**Calculated electron affinity, minimum direct gap and mean nearest-neighbour distance of films that contain sulfur**

This brief records the electron affinity, minimum direct gap and mean nearest-neighbour distance calculated for 6 films that contain sulfur. All values came from r2SCAN calculations run in the unnamed plane-wave code.

| crystal | crystal structure | film | electron affinity (eV) | minimum direct gap (eV) | mean nearest-neighbour distance (Å) |
|---|---|---|---|---|---|
| Cd4PbS5(010) | C2/m | 3.9 Å | 3.6 | 2.2 | 2.50 |
| SrAlGaS4(101) | P4/nbm | 9.2 Å | 3.2 | 3.0 | 2.31 |
| Ca6Zn4S5F10(11-20) | – | 10 Å, Zn at the surface | 3.7 | 3.1 | 2.16 |
| Zn4SeS3(11-20) | P3m1 | 9.6 Å | 3.3 | 2.9 | 2.30 |
| ZnCd2Hg3Te3S3(010) | Cm | 6.5 Å | 4.3 | 1.3 | 2.52 |
| Ba2SrS3(100) | – | 11 Å, Ba at the surface | 1.8 | 2.1 | 3.01 |

Crystals with a larger minimum direct gap mostly had a smaller mean nearest-neighbour distance. SrAlGaS4(101) (minimum direct gap 3.0 eV, mean nearest-neighbour distance 2.31 Å) and Zn4SeS3(11-20) (minimum direct gap 2.9 eV, mean nearest-neighbour distance 2.30 Å) did not fit: the crystal with the larger minimum direct gap had the larger mean nearest-neighbour distance. The largest minimum direct gap in the table belonged to Ca6Zn4S5F10(11-20) (3.1 eV), the smallest to ZnCd2Hg3Te3S3(010) (1.3 eV).